**Computed density and mean nearest-neighbour distance of crystals that contain hydrogen**

Here 15 crystals that contain hydrogen appear with their density and mean nearest-neighbour distance, each computed with BLYP using SIESTA.

| crystal | density (g/cm³) | mean nearest-neighbour distance (Å) |
|---|---|---|
| Mg2FeH6 (Fm-3m) | 2.71 | 1.722 |
| TiHClO (Pmm2) | 3.02 | 1.700 |
| Cs2HI (P4/mbm) | 3.59 | 3.343 |
| Li2AgH3 (C2/m) | 3.66 | 2.079 |
| SnHClO (Pmm2) | 3.68 | 1.840 |
| Cs4HI2F (Cmmm) | 3.79 | 3.234 |
| ZrHClO (Pmm2) | 3.93 | 1.733 |
| InCuH2O2 (P-4m2) | 4.94 | 1.490 |
| ZrV2H4 (I4_1/a) | 5.36 | 1.856 |
| InHO (Fddd) | 5.61 | 2.082 |
| HfHClO (Pmm2) | 6.22 | 1.748 |
| ZrHfV4H8 (I-4) | 6.62 | 1.855 |
| NiH (rock salt) | 7.32 | 1.892 |
| HfV2H4 (I4_1/a) | 7.91 | 1.854 |
| AuHO (Fddd) | 9.79 | 1.913 |

InCuH2O2 shows the smallest mean nearest-neighbour distance, 1.490 Å, and Cs2HI the largest, 3.343 Å. The table reveals no clear link between the mean nearest-neighbour distance and the density. TiHClO 1.700 Å, ZrHClO 1.733 Å, HfHClO 1.748 Å: each step moves one element down its group, and each step raises the mean nearest-neighbour distance. With BLYP, volumes usually turn out slightly larger than measured, so the densities fall slightly short. Whether every one of these crystals can be made remains open, since calculations of this kind do not show it. Some exist only on paper.